# Crystals that contain gallium: elastic constant C44 and band gap

The table below lists the elastic constant C44 and band gap of 6 crystals that contain gallium, all calculated with PBEsol in the unnamed plane-wave code.

```
crystal,structure,C44 (GPa),band gap (eV)
GaNi4Ge3,Im-3m,28,0.0
GaAg2Au,P-6m2,30,0.0
Al5GaAs3N3,P3m1,43,0.0
Ti2GaPt2Sb,I-42d,73,0.7
ScGaO3,R32,78,3.9
Ga2InN3,P-3m1,116,0.4
```

On the whole, band gap and elastic constant C44 go together here: where the band gap is larger, the elastic constant C44 is usually higher too. Exceptions exist. Take Ti2GaPt2Sb: its band gap, 0.7 eV, is larger than that of Ga2InN3, 0.4 eV. Yet its elastic constant C44, 73 GPa, is lower than that of Ga2InN3, 116 GPa. At the top end of the elastic constant C44 range sits Ga2InN3 with 116 GPa, and at the bottom end sits GaNi4Ge3 with 28 GPa.